We report here the linear thermal expansion coefficient at 300 K, Fermi velocity and Poisson's ratio of 11 crystals with the Heusler structure. Each value comes from a PBEsol calculation run in VASP.

| crystal | linear thermal expansion at 300 K (×10⁻⁶/K) | mean Fermi velocity (×10⁵ m/s) | Poisson's ratio |
|---|---|---|---|
| TaGaCu2 | 12.5 | 3.817 | 0.425 |
| HfInAu2 | 12.6 | 7.965 | 0.404 |
| Ni2AgSn | 14.7 | 6.369 | 0.395 |
| LiGa2Ir | 12.8 | 8.154 | 0.359 |
| LiGa2Rh | 14.8 | 8.319 | 0.346 |
| LiIn2Ir | 13.4 | 8.967 | 0.336 |
| HfInCu2 | 12.0 | 7.395 | 0.322 |
| LuRu2Sn | 8.5 | 2.704 | 0.312 |
| Ga2IrRu | 9.4 | 7.342 | 0.308 |
| LiAl2Ir | 10.2 | 7.795 | 0.298 |
| Li2MgPb | 32.5 | 8.687 | 0.243 |

Among these crystals, Li2MgPb has the largest linear thermal expansion coefficient at 300 K (32.5 ×10⁻⁶/K), while LuRu2Sn has the smallest (8.5 ×10⁻⁶/K). There is a general tendency for the Fermi velocity to be higher in crystals whose linear thermal expansion coefficient at 300 K is larger. An exception is found in Ni2AgSn and HfInAu2. The linear thermal expansion coefficient at 300 K is 14.7 ×10⁻⁶/K for Ni2AgSn and 12.6 ×10⁻⁶/K for HfInAu2, so Ni2AgSn has the larger linear thermal expansion coefficient at 300 K, while its Fermi velocity, 6.369 ×10⁵ m/s, is lower than that of HfInAu2, 7.965 ×10⁵ m/s.